Defect formation energy and outward shift of the neighbours of point defects in crystals that contain mercury: calculated values

Using Quantum ESPRESSO with PBEsol, I calculated the defect formation energy and outward shift of the neighbours of 11 point defects in crystals that contain mercury, and these are the values.

```
crystal       crystal structure                                                                               defect  defect formation energy (eV)  mean outward shift of neighbours (Å)
Zn4HgSe2S3                  R3m                                     Se-on-S antisite (site 3 of 3), cell of 30 atoms                         0.278                                 0.087
Cd3Hg2Te3Se2                R3m                                   Te-on-Se antisite (next to 4 Cd), cell of 30 atoms                         0.311                                 0.133
Cd5HgTeSe5                 P3m1                                    Te-on-Se antisite (site 5 of 5), cell of 36 atoms                         0.446                                 0.139
HgPbS2                      R3m                                                  Hg-on-Pb antisite, cell of 28 atoms                         0.779                                 0.091
Sr4CdHgGe2                 R-3m                           Sr vacancy (next to 3 Cd, 4 Ge and 1 Hg), cell of 31 atoms                         1.041                                -0.756
HgSe                zinc blende                                                         Se vacancy, cell of 31 atoms                         1.161                                -0.077
Cd2HgTe3                  I-4m2                                 Te vacancy (next to 2 Cd and 2 Hg), cell of 29 atoms                         1.817                                -0.133
CdHg3Se4                  P-42m  Hg vacancy (site 2 of 2), −0.5% biaxial strain in the (001) plane, cell of 31 atoms                         2.008                                -0.275
Al3InHg2Se8                  C2                                           Se vacancy (site 1 of 4), cell of 27 atoms                         2.176                                -0.280
Cd2HgS3                   I-4m2            S-on-Hg antisite, +1% biaxial strain in the (001) plane, cell of 30 atoms                         2.204                                -0.030
CsHgF3                   P4/mmm                Cs vacancy, −1.2% biaxial strain in the (001) plane, cell of 29 atoms                         4.951                                 0.150
```

Of all entries, the Cs vacancy in CsHgF3 shows the highest defect formation energy, at 4.951 eV, while the lowest defect formation energy belongs to the Se-on-S antisite in Zn4HgSe2S3, at 0.278 eV. I find no clear link between the outward shift of the neighbours and the defect formation energy in this set. All defects are neutral. Their energies are for atoms exchanged with the pure elements.